**Crystals that contain magnesium: Grüneisen parameter and linear thermal expansion coefficient at 300 K**

The data set contains 12 crystals that contain magnesium. For each, the Grüneisen parameter and linear thermal expansion coefficient at 300 K were calculated with PET-OMAD-S, using UPET 0.3.1.

| crystal | structure | Grüneisen parameter at 300 K | linear thermal expansion at 300 K (×10⁻⁶/K) |
|---|---|---|---|
| MgSe | R3m | 0.3 | 3.29 |
| MgCd3Te4 | P-4m2 | 0.5 | 5.46 |
| MgCd2Te3 | P3m1 | 0.6 | 5.80 |
| K2Mg2SbP | Imma | 1.2 | 23.77 |
| LiMgP | half-Heusler | 1.2 | 15.59 |
| Li4Mg3ZnAs4 | P-43m | 1.2 | 17.32 |
| MgGeO3 | R-3 | 1.2 | 7.38 |
| MgScB4 | Pmmm | 1.4 | 7.84 |
| K2MgZnF6 | Fm-3m | 1.4 | 17.68 |
| Mg4SiPb | P4/mmm | 1.5 | 18.33 |
| Mg4Se3S | Pm-3m | 1.8 | 17.37 |
| Mg2SeS | P4/mmm | 1.8 | 18.11 |

A larger linear thermal expansion coefficient at 300 K goes, for most of the crystals, with a larger Grüneisen parameter. K2Mg2SbP and Mg4Se3S run against the tendency: with a linear thermal expansion coefficient at 300 K of 23.77 ×10⁻⁶/K against 17.37 ×10⁻⁶/K, K2Mg2SbP has the larger linear thermal expansion coefficient at 300 K, whereas its Grüneisen parameter, 1.2 against 1.8, is smaller. A second departure from the tendency appears in the comparison of Li4Mg3ZnAs4 with MgScB4. Here Li4Mg3ZnAs4 has the larger linear thermal expansion coefficient at 300 K (17.32 ×10⁻⁶/K versus 7.84 ×10⁻⁶/K), whereas its Grüneisen parameter, 1.2, is smaller than the 1.4 computed for MgScB4. Of the crystals listed, K2Mg2SbP has the largest linear thermal expansion coefficient at 300 K (23.77 ×10⁻⁶/K) and MgSe the smallest (3.29 ×10⁻⁶/K).

These calculations do not indicate which of the crystals can actually be made. Some of the entries exist only on paper.